We run SIESTA 5.4.2 with LDA on 7 crystals that contain nickel and report their calculated net spin moment per atom, degree of spin polarisation near the Fermi level and mean nearest-neighbour distance in the table.

| crystal | structure | net moment per atom (μB) | degree of spin polarisation (%) | mean nearest-neighbour distance (Å) |
|---|---|---|---|---|
| Fe2NiPt | P2/m | 1.5 | 29 | 2.531 |
| NiRh2 | P-3m1 | 0.1 | 8 | 2.528 |
| Co2NiSn | Heusler | 0.5 | 59 | 2.511 |
| Ni3Pd | Cu3Au type | 0.6 | 76 | 2.501 |
| MnNiSb | half-Heusler | 1.3 | 83 | 2.496 |
| Ni2PdPt | R3m | 0.5 | 61 | 2.475 |
| CoNi2 | CdI2 type | 0.9 | 71 | 2.410 |

The table places Fe2NiPt at the top in mean nearest-neighbour distance, with 2.531 Å, and CoNi2 at the bottom, with 2.410 Å. Crystals with a higher degree of spin polarisation near the Fermi level mostly have a smaller mean nearest-neighbour distance. One exception involves Ni3Pd and Ni2PdPt. The degree of spin polarisation near the Fermi level of Ni3Pd is higher (76 % against 61 %), but its mean nearest-neighbour distance is larger (2.501 Å against 2.475 Å).